# Computed elastic constant C44 and lattice parameter a for crystals with the Heusler structure

Below: elastic constant C44 and lattice parameter a for 7 crystals with the Heusler structure, as calculated with PBE in Quantum ESPRESSO 7.5.

```
crystal  C44 (GPa)   a (Å)
Sr2LaIn       18.8  8.4904
SrLa2In       26.2  8.2439
LiIn2Ir       68.2  6.5272
ZrCu2Au       82.8  6.2972
TiNbRu2       79.2  6.2609
TiTaRu2       87.6  6.2599
TiCo2Sn       96.0  6.0887
```

In most cases, a crystal with a higher elastic constant C44 showed a smaller lattice parameter a. ZrCu2Au and TiNbRu2 were one exception. Although ZrCu2Au had the higher elastic constant C44 (82.8 GPa, against 79.2 GPa for TiNbRu2), its lattice parameter a of 6.2972 Å was larger than the 6.2609 Å of TiNbRu2.